Films with (11-20) faces: calculated minimum direct gap and electron affinity

I calculated the minimum direct gap and electron affinity of 14 films with (11-20) faces with AM05, using SIESTA 5.4.2, and collect the results in the table below. I took the crystal structures from earlier relaxations performed with PBE.

| crystal | crystal structure | film | minimum direct gap (eV) | electron affinity (eV) |
|---|---|---|---|---|
| CdZnS2(11-20) | P3m1 | 6.0 Å | 2.5 | 3.63 |
| Al2In3P5(11-20) | R3m | 4.1 Å | 2.1 | 3.50 |
| Ga2InSbAs2(11-20) | P3m1 | 4.3 Å | 1.7 | 3.55 |
| Si(11-20) | R-3 | 7.1 Å, H-capped | 1.6 | 3.40 |
| AlGa2InAs4(11-20) | R3m | 8.3 Å | 1.3 | 3.71 |
| Ga5SbAs4(11-20) | R3m | 8.3 Å | 1.1 | 3.70 |
| Al2Ga3Sb5(11-20) | R3m | 8.8 Å | 1.1 | 3.74 |
| Ga3B2SbAs4(11-20) | R3m | 7.7 Å | 1.1 | 3.91 |
| AlGaSbAs(11-20) | R3m | 8.5 Å | 1.0 | 3.81 |
| In3As2P(11-20) | P3m1 | 6.5 Å | 0.9 | 4.31 |
| GaInSb2(11-20) | R3m | 9.1 Å | 0.9 | 3.73 |
| TiSi3C4(11-20) | P3m1 | 7.8 Å | 0.8 | 3.72 |
| AlInAs2(11-20) | R3m | 6.3 Å | 0.6 | 4.57 |
| Al2GaP3(11-20) | P3m1 | 5.8 Å | 0.5 | 4.94 |

In this set, the electron affinity is largest for Al2GaP3(11-20) and smallest for Si(11-20), at 4.94 eV and 3.40 eV respectively. I observe a general tendency for the electron affinity to be smaller in crystals whose minimum direct gap is larger, with some exceptions. An exception is Ga3B2SbAs4(11-20): its minimum direct gap of 1.1 eV is larger than that of TiSi3C4(11-20) (0.8 eV), but its electron affinity is larger, 3.91 eV compared with 3.72 eV.